We calculated the density and mean nearest-neighbour distance of 14 crystals of space group I-42m with PET-MAD-S 1.6, using UPET 0.3.1, and the results are collected in the table. The column for mean atomic mass is determined by the formula alone, not by the calculations.

```
crystal,mean atomic mass (u),density (g/cm³),mean nearest-neighbour distance (Å)
ZrHf2SnO8,57.9,8.514,2.03
Cu2HgSiS4,60.5,5.231,2.24
ZnAu2SiS4,77.0,6.285,2.27
Ga3InP4,56.0,4.323,2.38
ZnBePb2As4,98.6,6.507,2.42
ZrHf2SnS8,68.6,5.464,2.48
AlCd2AgSe4,84.4,5.264,2.49
Hg4TeS3,128.3,7.538,2.61
ZrHf2SnSe8,99.9,6.835,2.62
CdAu2SiTe4,130.6,7.038,2.64
NaLiGa2Te4,85.0,4.405,2.71
Cd4Te3Se,113.9,5.634,2.74
Ga3InTe4,104.3,5.756,2.87
ZrHf3In6Au6,156.1,13.135,2.99
```

- Of all the crystals listed, ZrHf3In6Au6 has the largest mean nearest-neighbour distance (2.99 Å) and ZrHf2SnO8 the smallest (2.03 Å).
- There is a tendency here: where the mean atomic mass is higher, the mean nearest-neighbour distance is mostly larger as well.
- Hg4TeS3 does not fit this tendency: its mean atomic mass is higher than that of NaLiGa2Te4 (128.3 u against 85.0 u), yet its mean nearest-neighbour distance is smaller (2.61 Å against 2.71 Å).